### Calculated minimum optical phonon frequency, longitudinal speed of sound and effective electron mass of crystals that contain nitrogen

We calculated the minimum optical phonon frequency, longitudinal speed of sound and effective electron mass of 8 crystals that contain nitrogen. The method was PBE, and the program was the unnamed code. The results are in the table.

```
crystal          min. optical phonon at Γ (cm⁻¹)  longitudinal speed of sound (km/s)  electron mass (mₑ)
Sc3Ga5N8 (P3m1)                             45.6                                7.06                0.21
ScAlIn2N4 (Cm)                             103.5                                6.46                0.18
Sc3AlGaN5 (R3m)                             98.2                                8.79                0.40
ZrTiN2O (Cc)                               146.8                                7.62                1.33
Zr3Si3N8 (P-6)                            −100.6                                6.89                0.47
Ti3Si3N8 (P-6)                             125.2                                8.86                1.22
BN (wurtzite)                              471.8                               15.97                0.42
Ge3Sn3N8 (P-6)                             −74.3                                5.55                0.15
```

A higher longitudinal speed of sound generally went with a higher minimum optical phonon frequency. This was a tendency, not a strict rule. Sc3Ga5N8 went against this. Its longitudinal speed of sound was higher than that of ScAlIn2N4 (7.06 km/s against 6.46 km/s). Yet its minimum optical phonon frequency was lower: 45.6 cm⁻¹ against 103.5 cm⁻¹. The highest minimum optical phonon frequency belonged to BN. It came to 471.8 cm⁻¹. The lowest belonged to Zr3Si3N8, at −100.6 cm⁻¹. Some frequencies in the table were negative. By convention, these marked imaginary modes. Such modes showed that this form of the structure was not stable.